Results for crystals that contain gallium: band gaps

For this part of the work we calculated the band gaps of 13 crystals that contain gallium, using HSE06@PBE as implemented in GPAW, and the results are collected in the table below. The geometries entering these calculations come from an earlier relaxation with PBEsol. The mean atomic mass depends only on the formula, so it is not an outcome of the calculations.

```
crystal	structure	mean atomic mass (u)	band gap (eV)
AlGa2In2As5	I-4m2	77.07	0.89
GaAlAs2	Pmc2_1	61.64	1.75
Ga5InAsP5	Cm	57.77	1.17
GaP	wurtzite	50.35	2.16
GaP	zinc blende	50.35	2.26
Sr2GaSbO6	P4/mbm	46.27	2.38
GaN	zinc blende	41.87	3.02
Ga4InBN6	P3m1	40.71	2.01
YAl2Ga2InN6	Cm	40.10	2.75
BaGaBH2O3	P6_3/m	33.48	4.93
GaHO2	Pnma	25.68	5.35
GaHO2	Pmn2_1	25.68	5.09
Al4GaN5	Imm2	24.77	4.44
```

The band gap ranges from 0.89 eV for AlGa2In2As5 up to 5.35 eV for GaHO2 (Pnma). The table suggests that a larger band gap goes, more often than not, with a lower mean atomic mass. Against this trend, GaP (zinc blende) combines a larger band gap than Ga4InBN6 (2.26 eV versus 2.01 eV) with a mean atomic mass that is higher (50.35 u versus 40.71 u). These results leave open whether every one of the crystals can be produced, since some of them exist only as calculated structures.